The table covers 9 crystals that contain nitrogen. Its columns give the volume per atom and density, computed with PBEsol in VASP. Unlike the other values, the mean atomic mass is simply worked out from the formula.

| crystal | structure | volume per atom (Å³) | density (g/cm³) | mean atomic mass (u) |
|---|---|---|---|---|
| W4SN | I-4m2 | 13.613 | 15.89 | 130 |
| TaVN | Cm | 11.750 | 11.58 | 82 |
| LiTaNbInN4 | I-4m2 | 10.575 | 8.87 | 56 |
| Hf2Si3PbN8 | C2 | 11.834 | 7.62 | 54 |
| GaIn2N3 | Cm | 14.044 | 6.73 | 57 |
| Zr3N | P6_322 | 17.759 | 6.72 | 72 |
| Sc3AlIn2N6 | C2/m | 11.207 | 5.87 | 40 |
| Al3Ga5N8 | P1 | 11.024 | 5.10 | 34 |
| Mg2GeSnN4 | Pc | 12.835 | 4.79 | 37 |

Here mean atomic mass and density mostly rise together. A higher mean atomic mass usually comes with a higher density. Zr3N is an exception. Its mean atomic mass is higher than that of LiTaNbInN4 (72 u against 56 u). Yet its density is lower: 6.72 g/cm³ against 8.87 g/cm³. Zr3N is the less dense crystal, though its atoms are heavier. That comes down to volume. Each atom occupies 17.759 Å³ in Zr3N and 10.575 Å³ in LiTaNbInN4. Mass divided by volume per atom gives the density.

These results say nothing about whether each crystal can actually be made. Some of them exist only on paper.